Calculated minimum direct gaps of crystals of space group Pnma

The minimum direct gaps of 7 crystals of space group Pnma were calculated with HSE03 by means of VASP 6.6.1. The values are reported in the table below. Prior to these calculations, the structures had been relaxed with r2SCAN. No calculation enters the mean atomic mass, which is fixed by the formula of each crystal.

| crystal | minimum direct gap (eV) | mean atomic mass (u) |
|---|---|---|
| TiO2 | 4.6 | 26.62 |
| AlGaO3 | 4.3 | 28.94 |
| NaSbO3 | 2.7 | 38.55 |
| ScGaO3 | 5.9 | 32.54 |
| AlSiP3 | 1.7 | 29.60 |
| GaInO3 | 3.2 | 46.51 |
| YGaO3 | 5.5 | 41.33 |

For these crystals, knowledge of the mean atomic mass gives no clear indication of the minimum direct gap. A mean minimum direct gap of 4.7 eV is obtained for the 4 crystals that contain gallium, as compared with 3.0 eV for the others. The largest minimum direct gap in the table is found for ScGaO3 (5.9 eV), and the smallest minimum direct gap for AlSiP3 (1.7 eV).